Crystals of three elements: calculated longitudinal speed of sound, lattice thermal conductivity at 300 K, transverse speed of sound and Poisson's ratio

The table below gives the longitudinal speed of sound, lattice thermal conductivity at 300 K, transverse speed of sound and Poisson's ratio for 9 crystals of three elements. All values were obtained from r2SCAN calculations carried out in the unnamed code.

```
crystal         structure  longitudinal speed of sound (km/s)  lattice thermal conductivity at 300 K (W/(m K))  transverse speed of sound (km/s)  Poisson's ratio
KTaO3    cubic perovskite                                7.46                                               14                              4.39            0.234
Mg2SnO4              Pbam                                7.37                                               10                              4.26            0.249
Mg2SnO4              Imma                                7.20                                               24                              3.97            0.282
GaAlAs2             P-4m2                                5.50                                               45                              3.21            0.242
LaTaO4               P2/c                                5.48                                                6                              2.87            0.312
AlCuSe2             I-42d                                4.89                                                6                              2.57            0.309
In2AsP               P3m1                                4.52                                               38                              2.48            0.285
CdPbAs2             I-42d                                3.44                                                9                              1.79            0.313
GaAgSe2             I-42d                                3.79                                                1                              1.75            0.364
```

In general, the Poisson's ratio decreases as the lattice thermal conductivity at 300 K increases, so that a higher lattice thermal conductivity at 300 K mostly goes with a lower Poisson's ratio. This trend is not without exceptions. In2AsP has a higher lattice thermal conductivity at 300 K than KTaO3 (38 W/(m K) against 14 W/(m K)), yet its Poisson's ratio is higher (0.285 against 0.234). For the 3 crystals that contain arsenic, we obtain a mean lattice thermal conductivity at 300 K of 31 W/(m K), while the rest average 10 W/(m K).